### Crystals of two elements: Young's modulus and mean nearest-neighbour distance

Below are Young's modulus and mean nearest-neighbour distance of 7 crystals of two elements. All values were calculated with AM05 in SIESTA.

```
crystal    structure  Young's modulus (GPa)  mean nearest-neighbour distance (Å)
VN         rock salt                 440.07                                 2.04
TiC        rock salt                 473.33                                 2.15
HfN        rock salt                 420.89                                 2.25
ZrC        rock salt                 417.45                                 2.33
GaP      zinc blende                 133.16                                 2.37
LiAg       CsCl type                  53.81                                 2.70
SnTe       rock salt                  75.51                                 3.17
```

Crystals with a higher Young's modulus mostly have a smaller mean nearest-neighbour distance, with some exceptions. One exception: the Young's modulus of TiC is higher than that of VN, 473.33 GPa against 440.07 GPa, yet its mean nearest-neighbour distance, 2.15 Å, is larger than 2.04 Å. The mean nearest-neighbour distance of SnTe, 3.17 Å, is the largest in the table. That of VN, 2.04 Å, is the smallest.